# Calculated mean nearest-neighbour distance, formation energy and elastic constant C12 of crystals of space group P3m1

This table holds calculated mean nearest-neighbour distance, formation energy and elastic constant C12 for 8 crystals of space group P3m1. The method is PET-OMAD-S, and the program is UPET.

| crystal | mean nearest-neighbour distance (Å) | formation energy (eV/atom) | C12 (GPa) |
|---|---|---|---|
| HfTi5CN5 | 2.123 | -1.789 | 135 |
| Y3Sc2GaN6 | 2.301 | -1.599 | 126 |
| MgZn2SeS2 | 2.374 | -0.920 | 44 |
| Mg2Zn2Cd2Se5S | 2.507 | -0.805 | 44 |
| MgZnCdSe3 | 2.514 | -0.798 | 40 |
| ZnHg3Se4 | 2.573 | -0.296 | 44 |
| Si2GeSnC2 | 1.990 | 0.357 | 78 |
| Si5Ge3PbC3 | 2.073 | 0.447 | 61 |

- A larger mean nearest-neighbour distance tends to go with a lower elastic constant C12.
- Compare HfTi5CN5 with Si2GeSnC2. With 2.123 Å, HfTi5CN5 has the larger mean nearest-neighbour distance (against 1.990 Å), yet its elastic constant C12 of 135 GPa is higher than the 78 GPa of Si2GeSnC2.
- The 4 entries that contain selenium average 43 GPa in elastic constant C12, against 100 GPa for all other entries.